Elastic constant C13, shear modulus and bulk modulus for a set of crystals of space group P-3m1

Listed here are 8 crystals of space group P-3m1 together with their elastic constant C13, shear modulus and bulk modulus, each calculated with SevenNet-0 in SevenNet.

```
crystal     C13 (GPa)  shear modulus (GPa)  bulk modulus (GPa)
MnCr2Sb3        57.59                34.22               75.61
Ni2RuSi6       142.75                12.26              152.31
Co2Rh          164.32                68.75              253.66
Zr2VCN2        229.85                53.72              270.97
TaNb2C3        231.35               132.81              295.13
LaCe2O3        105.33                54.04              135.49
BaSr2Ti3O9      96.75                98.15              163.89
Hf2TiCN2       237.05               128.40              306.44
```

Crystals with a higher bulk modulus tend to have a higher elastic constant C13 as well. BaSr2Ti3O9 and Ni2RuSi6 run against this tendency. BaSr2Ti3O9 has the higher bulk modulus of the two (163.89 GPa against 152.31 GPa), yet its elastic constant C13 is lower (96.75 GPa against 142.75 GPa). The highest elastic constant C13 in the table belongs to Hf2TiCN2, at 237.05 GPa. The lowest belongs to MnCr2Sb3, at 57.59 GPa. Of the crystals in the table, 3 contain carbon. Their mean elastic constant C13 is 232.75 GPa, while that of the other crystals is 113.35 GPa. The calculations say nothing about whether all of these crystals can be made. Some of them have not been made and exist only as proposals.